For each of 11 crystals that contain indium, the density and mean nearest-neighbour distance were calculated with RPBE, using VASP, and are entered in the table. RPBE generally overestimates volumes a little. Densities are therefore slightly underestimated.

| crystal | density (g/cm³) | mean nearest-neighbour distance (Å) |
|---|---|---|
| GaInBiP (P3m1) | 5.723 | 2.66 |
| InFe2BiO6 (R3) | 6.991 | 2.04 |
| AlGa2InPN3 (Pm) | 4.913 | 2.05 |
| Al5InP6 (P31m) | 2.729 | 2.41 |
| Al5InAs6 (P31m) | 3.873 | 2.51 |
| ScInN2 (Pmmn) | 6.195 | 2.28 |
| GaInSb2 (R3m) | 5.157 | 2.77 |
| GaInSb2 (P-4m2) | 5.168 | 2.79 |
| InN (rock salt) | 8.007 | 2.37 |
| AlGaInP3 (P3m1) | 3.634 | 2.43 |
| La3In (Cu3Au type) | 6.476 | 3.64 |

Sorting by mean nearest-neighbour distance does not put the density in any recognisable order.